## Calculated net spin moment per atom and density of states near the Fermi level of crystals that contain nickel

This table gives the net spin moment per atom and density of states near the Fermi level of 12 crystals that contain nickel. All values were calculated with PBEsol using Quantum ESPRESSO 7.5.

```
crystal       structure  net moment per atom (μB)  DOS within 0.2 eV of the Fermi level (states/eV per atom)
MnFe2CoNi4         Pmmm                     1.632                                                        0.8
Mn3Ni2Pt3          P4mm                     1.477                                                        1.1
Fe2CoNi3Pt2        Pmm2                     1.306                                                        0.6
FeNi3        Cu3Au type                     1.190                                                        0.7
Co5Ni4Ag           P3m1                     1.141                                                        1.0
FeCo2Ni4Ag         Pmm2                     1.044                                                        1.0
Co2Ni2Pd           R-3m                     1.037                                                        1.2
MnNi6Pt          P4/mmm                     0.870                                                        1.5
Ni3Au        Cu3Au type                     0.413                                                        1.7
VNiAs2           Pmn2_1                     0.199                                                        0.7
YNi3         Cu3Au type                     0.113                                                        1.0
La2AlNiO6        P4/mmm                     0.017                                                        0.1
```

The density of states near the Fermi level ranges from 0.1 states/eV per atom for La2AlNiO6 to 1.7 states/eV per atom for Ni3Au. I could not identify a clear trend linking the densities of states near the Fermi level to the net spin moments per atom in this set.